Using PET-OMat-S as implemented in UPET 0.3.1, the density, bulk modulus and elastic constant C11 were computed for 14 crystals of three elements. The table summarizes these values.

| crystal | structure | density (g/cm³) | bulk modulus (GPa) | C11 (GPa) |
|---|---|---|---|---|
| WMo2N3 | P6_3/mmc | 11.5 | 348.9 | 555.33 |
| CrCo3Si4 | R3 | 6.3 | 192.3 | 327.38 |
| Ta6AlPt | P-4m2 | 15.5 | 190.4 | 327.15 |
| TaNbP2 | P4/mmm | 8.5 | 176.3 | 268.94 |
| TaAlPt | half-Heusler | 12.0 | 164.7 | 242.02 |
| V2FeAu | P4/mmm | 10.5 | 162.2 | 176.70 |
| MgSnN2 | R-3m | 6.1 | 149.0 | 346.12 |
| Mg4OsN4 | P-43m | 5.0 | 127.7 | 227.98 |
| TaGe2B | P3m1 | 8.0 | 93.8 | 145.92 |
| LiYTa | P6_3/mmc | 7.3 | 61.9 | 79.77 |
| In5Bi2Sb3 | R3m | 5.9 | 33.7 | 55.74 |
| Mn2HgTe3 | I-4m2 | 5.7 | 32.3 | 52.64 |
| KGeI3 | cubic perovskite | 3.9 | 21.3 | 41.91 |
| Rb3BrCl2 | P-3m1 | 3.3 | 15.2 | 25.07 |

Of all the entries, Rb3BrCl2 shows the lowest bulk modulus and WMo2N3 the highest, with values of 15.2 GPa and 348.9 GPa respectively. In general, the elastic constant C11 is higher where the bulk modulus is higher, with some exceptions. The comparison of TaNbP2 with MgSnN2 runs against this pattern. Although TaNbP2 has a higher bulk modulus (176.3 GPa versus 149.0 GPa), its elastic constant C11 of 268.94 GPa is lower than that of MgSnN2 (346.12 GPa). The mean bulk modulus is 208.5 GPa among the 3 crystals that contain nitrogen and 104.0 GPa among those that do not.